The density and mean nearest-neighbour distance of crystals that contain titanium from calculations

Below, the table shows the density and mean nearest-neighbour distance of 12 crystals that contain titanium, as we calculate them with optB88-vdW in SIESTA. Unlike the other columns, the mean atomic mass is not a calculated result but follows from the formula.

| crystal | structure | density (g/cm³) | mean nearest-neighbour distance (Å) | mean atomic mass (u) |
|---|---|---|---|---|
| TiAlAu2 | Heusler | 11.57 | 2.80 | 117.2 |
| Ti2TaAl2W3 | C2 | 11.28 | 2.59 | 110.3 |
| TiCd2 | P6_3/mmc | 7.57 | 2.87 | 90.9 |
| TiNiSb | half-Heusler | 7.14 | 2.58 | 76.1 |
| Ti2TaSi4Ge2 | P2 | 6.46 | 2.61 | 59.4 |
| Ti2Co | antifluorite | 5.33 | 2.50 | 51.6 |
| BaTiO3 | cubic perovskite | 5.98 | 2.17 | 46.6 |
| Ti2SeSO | P-6m2 | 4.78 | 2.33 | 44.6 |
| TiMoSi4 | F222 | 4.99 | 2.53 | 42.7 |
| TiCl3 | R-3 | 2.83 | 2.43 | 38.6 |
| ZrTi2N3 | Immm | 5.99 | 2.15 | 38.2 |
| TiGa2O5 | C2/c | 5.26 | 1.93 | 33.4 |

Most crystals follow one pattern here: the higher the mean atomic mass, the higher the density. Compared with ZrTi2N3, Ti2SeSO goes against the trend. It has a higher mean atomic mass, 44.6 u instead of 38.2 u, and still its density of 4.78 g/cm³ is lower than the 5.99 g/cm³ of ZrTi2N3. In Ti2SeSO the atoms are heavier than in ZrTi2N3, but they also have more room, at 15.5 Å³ per atom against 10.6 Å³. Density is mean atomic mass divided by volume per atom, so the larger volume makes Ti2SeSO the less dense of the two. At 11.57 g/cm³, the density of TiAlAu2 is the highest density in the table. The lowest density belongs to TiCl3, with 2.83 g/cm³.